### Calculated mean nearest-neighbour distance and surface energy of films with (110) faces that contain germanium

The table lists the mean nearest-neighbour distance and surface energy of 18 films with (110) faces that contain germanium, as calculated at the PET-OMat-S level with UPET 0.3.1.

| crystal | crystal structure | film | mean nearest-neighbour distance (Å) | surface energy (J/m²) |
|---|---|---|---|---|
| GePb(110) | zinc blende | 6.8 Å | 2.8182 | 0.44 |
| ZnGeAs2(110) | I-42d | 4.1 Å | 2.3968 | 0.47 |
| HfGeTe4(110) | Cmc2_1 | 7.7 Å | 2.7372 | 0.48 |
| ZnGeP2(110) | I-42d | 3.9 Å | 2.2753 | 0.60 |
| NiPdGe2(110) | Pmm2 | 9.7 Å | 2.4632 | 0.61 |
| CaMgGe(110) | half-Heusler | 19.2 Å | 2.8851 | 0.67 |
| NiPdSiGe(110) | Pmm2 | 7.0 Å | 2.4348 | 0.70 |
| NiPtGe2(110) | Pmc2_1 | 12.4 Å | 2.4081 | 0.92 |
| NiSiGe(110) | half-Heusler | 3.9 Å | 2.3426 | 0.96 |
| SiGeO4(110) | C222_1 | 10.2 Å | 1.6675 | 1.07 |
| Si3GeC2(110) | C222_1 | 4.5 Å | 1.9182 | 1.15 |
| RuGe(110) | CsCl type | 8.6 Å | 2.5693 | 1.19 |
| CoGe(110) | C2/m | 7.1 Å | 2.3573 | 1.45 |
| ScGe(110) | Cmcm | 11.1 Å | 2.6816 | 1.49 |
| Co2NiGe(110) | Heusler | 7.9 Å | 2.4262 | 1.67 |
| HfTiSi2Ge2(110) | F222 | 10.9 Å | 2.5949 | 1.73 |
| WMoSi3Ge(110) | P4mm | 6.8 Å | 2.5698 | 1.85 |
| GeN2(110) | Pa-3 | 6.6 Å | 1.5801 | 1.96 |

For the crystals listed, the surface energy does not follow the mean nearest-neighbour distance in any evident way. Of all entries, CaMgGe(110) has the largest mean nearest-neighbour distance and GeN2(110) the smallest, with 2.8851 Å and 1.5801 Å respectively.